**Log entry, crystals of space group Fm-3m that contain iodine: band gap and lattice parameter a**

The table below lists the band gap and lattice parameter a of 13 crystals of space group Fm-3m that contain iodine, all calculated with PBE in VASP.

| crystal | band gap (eV) | a (Å) |
|---|---|---|
| Li2ScInI6 | 1.675 | 12.29 |
| Cs2PtI6 | 0.657 | 11.77 |
| Cs2HfI6 | 2.212 | 12.00 |
| Cs2AlCuI6 | 0.000 | 11.52 |
| Rb2PtI6 | 0.510 | 11.55 |
| Rb2TeI6 | 1.322 | 11.92 |
| K3ErI6 | 0.000 | 12.72 |
| Cs2TlBiI6 | 1.404 | 12.86 |
| RbPb2IO6 | 1.913 | 8.79 |
| Cs2CuAsI6 | 0.000 | 11.61 |
| KPb2IO6 | 2.199 | 8.61 |
| Cs2InCuI6 | 0.000 | 11.78 |
| K3ScI6 | 2.343 | 12.46 |

As far as this table goes, the lattice parameter a and the band gap are not related in any obvious way. If we take only the 3 crystals that contain copper, the band gap averages 0.000 eV. Over the remaining crystals it averages 1.423 eV. Although Rb2TeI6 and Cs2InCuI6 are close in lattice parameter a (11.92 Å and 11.78 Å), they are well apart in band gap (1.322 eV and 0.000 eV). Not every crystal listed here need exist outside the calculation. Calculations of this kind do not show whether they can all be made, and some exist only on paper.